The band gap, shear modulus and maximum zone-centre phonon frequency without LO shift reported here for 11 crystals of four elements are calculated values. I obtained them with r2SCAN, as implemented in the unnamed plane-wave code, and list them in the table. The mean atomic mass is given for reference and comes from the chemical formula, not from any calculation.

| crystal | structure | band gap (eV) | shear modulus (GPa) | max. phonon at Γ, no LO shift (cm⁻¹) | mean atomic mass (u) |
|---|---|---|---|---|---|
| MnGaInTe4 | I-4 | 0.93 | 16 | 204.9 | 107.1 |
| Cd2HgSe2S | I-4m2 | 0.50 | 15 | 251.2 | 102.6 |
| LiCuIBr | P3m1 | 2.21 | 9 | 289.8 | 69.3 |
| Mg3TeSeS | P3m1 | 2.02 | 17 | 375.0 | 51.9 |
| Zr2HfTiN4 | I-4m2 | 0.00 | 167 | 540.6 | 58.1 |
| Sc2AlBiO6 | R3 | 2.91 | 70 | 661.0 | 42.2 |
| Ba2LaSbO6 | R-3 | 4.91 | 25 | 721.2 | 63.1 |
| Ti2Mo2CN | I-4m2 | 0.00 | 81 | 738.7 | 52.3 |
| LaYAl2O6 | Imm2 | 4.67 | 123 | 762.7 | 37.8 |
| Ca2SiGeO6 | Fm-3m | 3.00 | 151 | 918.6 | 27.7 |
| HfSiN2O | P2_1 | 4.17 | 45 | 971.6 | 50.1 |

I find the highest shear modulus for Zr2HfTiN4 (167 GPa) and the lowest shear modulus for LiCuIBr (9 GPa). I observe a general tendency for the mean atomic mass to be lower in crystals whose shear modulus is higher, with some exceptions. This does not hold for Zr2HfTiN4 and Sc2AlBiO6. Although Zr2HfTiN4 has the higher shear modulus (167 GPa against 70 GPa), its mean atomic mass (58.1 u) is higher than that of Sc2AlBiO6 (42.2 u).